Density and mean nearest-neighbour distance of crystals of space group Imm2

The table that follows gathers 13 crystals of space group Imm2 together with their density and mean nearest-neighbour distance. The values are not measured but calculated, with PET-OMat-S+D3(BJ) as implemented in UPET. The mean atomic mass is derived from the formula of each crystal and not from the calculations.

\begin{tabular}{lrrr}
\hline
crystal & density (g/cm³) & mean atomic mass (u) & mean nearest-neighbour distance (Å) \\
\hline
Al5AsP4 & 2.674 & 33.4 & 2.368 \\
CsRbAl2BrCl5 & 3.048 & 52.9 & 2.676 \\
B5P3N2 & 3.220 & 17.5 & 1.709 \\
CsTlP2S6 & 3.654 & 59.2 & 2.301 \\
Ba3SrS6 & 4.199 & 69.2 & 2.664 \\
Ga5AsP4 & 4.394 & 54.7 & 2.365 \\
MgZn2Te2Se & 4.906 & 81.5 & 2.579 \\
In5AsP4 & 4.911 & 77.3 & 2.559 \\
Ga3As2P & 4.913 & 65.0 & 2.393 \\
ZnCd4Se3S2 & 5.229 & 81.6 & 2.495 \\
Ga3SbAs2 & 5.365 & 80.1 & 2.490 \\
LaScAl2O6 & 5.380 & 33.4 & 1.962 \\
Mg2Hg3Te5 & 6.253 & 128.8 & 2.793 \\
\hline
\end{tabular}

Looking down the table, I see that the crystals with a larger mean nearest-neighbour distance mostly show a higher mean atomic mass too. Consider CsRbAl2BrCl5 and Ga3SbAs2. The mean nearest-neighbour distance is 2.676 Å for CsRbAl2BrCl5 and 2.490 Å for Ga3SbAs2, so CsRbAl2BrCl5 has the larger mean nearest-neighbour distance. Its mean atomic mass, however, is lower: 52.9 u, as against 80.1 u. Ba3SrS6 and ZnCd4Se3S2 also run against the tendency: the mean nearest-neighbour distance is 2.664 Å for Ba3SrS6 and 2.495 Å for ZnCd4Se3S2, yet the mean atomic mass is 69.2 u for Ba3SrS6 and 81.6 u for ZnCd4Se3S2, so the mean atomic mass of Ba3SrS6 is lower.